The following table gives calculated values for 8 crystals of space group Pm that contain tellurium. The mean nearest-neighbour distance and lattice parameter b were computed with rev-vdW-DF2, and all runs were performed with VASP.

| crystal | mean nearest-neighbour distance (Å) | b (Å) |
|---|---|---|
| WMo3Te6SeS | 2.6053 | 3.46 |
| Ge2Sn2TeSe2S | 2.6389 | 4.05 |
| Sn2BiSb3Te8 | 3.0790 | 4.39 |
| GeSnTeSe | 2.7353 | 4.17 |
| ReMo3Te4Se4 | 2.6016 | 3.38 |
| HfTiTe2Se2 | 2.6606 | 3.72 |
| Pb8Te2Se5S | 3.0263 | 4.41 |
| TaMoTe4 | 2.7483 | 3.63 |

On the whole, mean nearest-neighbour distance and lattice parameter b move in the same direction across the table, although individual crystals depart from this. The comparison of TaMoTe4 with Ge2Sn2TeSe2S runs against this tendency. Although the mean nearest-neighbour distance of TaMoTe4 is larger, at 2.7483 Å compared with 2.6389 Å, its lattice parameter b of 3.63 Å is smaller than the 4.05 Å of Ge2Sn2TeSe2S. Of the crystals in the table, Sn2BiSb3Te8 has the largest mean nearest-neighbour distance, at 3.0790 Å, and ReMo3Te4Se4 the smallest, at 2.6016 Å.